# Calculated band gaps for crystals that contain zirconium

For 12 crystals that contain zirconium, the band gaps were calculated with HSE06, using Quantum ESPRESSO 7.5. The results are collected in the table that follows. The geometries were not optimised in these calculations but taken from an earlier relaxation with PBEsol. The mean atomic mass in the table is not a result of the calculations. It follows directly from the chemical formula.

| crystal | structure | mean atomic mass (u) | band gap (eV) |
|---|---|---|---|
| Ba2ZrHfO6 | Fm-3m | 64 | 4.76 |
| La4Zr3O12 | R-3 | 54 | 5.48 |
| ZrPCl | P-4m2 | 53 | 1.30 |
| Ba2ZrTiO6 | P4mm | 51 | 3.25 |
| BaSrZr2O6 | Imm2 | 50 | 5.05 |
| Zr3HfO8 | I-42m | 48 | 5.80 |
| CsRbZrF6 | P-3m1 | 47 | 9.24 |
| CsRbZrF6 | P3m1 | 47 | 9.24 |
| SrZrO3 | Imma | 45 | 5.15 |
| ZrWMoO8 | Cm | 45 | 4.17 |
| ZrMo2O8 | C2/m | 37 | 4.12 |
| KCaZrNbO6 | F-43m | 36 | 3.82 |

Similar mean atomic masses of 54 u and 53 u conceal a clear difference in band gap between La4Zr3O12 and ZrPCl: 5.48 eV compared with 1.30 eV. In this table, the mean atomic mass and the band gap show no clear relation to each other. A mean band gap of 4.62 eV is found for the 9 entries that contain oxygen, compared with 6.59 eV for the rest.